### Single layers that contain sulfur: band gap, electron affinity and ionisation energy

Here we collect 13 single layers that contain sulfur and list their band gap, electron affinity and ionisation energy. All values were calculated with MS2, using GPAW. The crystal structures were relaxed beforehand with a different method, PBE.

\begin{tabular}{lrrr}
\hline
crystal & band gap (eV) & electron affinity (eV) & ionisation energy (eV) \\
\hline
Ge4Se3S & 1.322 & 3.375 & 4.7 \\
Ge2SeS & 1.451 & 3.354 & 4.8 \\
Ge4SeS3 & 1.640 & 3.325 & 5.0 \\
GeS & 1.876 & 3.304 & 5.2 \\
WMoSe2S2 & 1.581 & 4.050 & 5.6 \\
VReS4 & 1.160 & 4.614 & 5.8 \\
WMoS4 & 1.721 & 4.277 & 6.0 \\
GeBiSbS4 & 1.124 & 4.883 & 6.0 \\
Hf3TeS5 & 1.109 & 4.993 & 6.1 \\
GeSnSe2S2 & 0.516 & 5.588 & 6.1 \\
SiGeSe2S2 & 0.350 & 5.825 & 6.2 \\
HfS2 & 1.563 & 5.135 & 6.7 \\
HfSnS4 & 0.710 & 6.220 & 6.9 \\
\hline
\end{tabular}

Here electron affinity and band gap tend to go in opposite directions: where the electron affinity is larger, the band gap is mostly smaller. The tendency does not hold everywhere. Take WMoS4 and Ge2SeS: WMoS4 has the larger electron affinity, 4.277 eV against 3.354 eV, but its band gap of 1.721 eV is larger than the 1.451 eV of Ge2SeS. The largest band gap in the table belongs to GeS, at 1.876 eV, and the smallest to SiGeSe2S2, at 0.350 eV.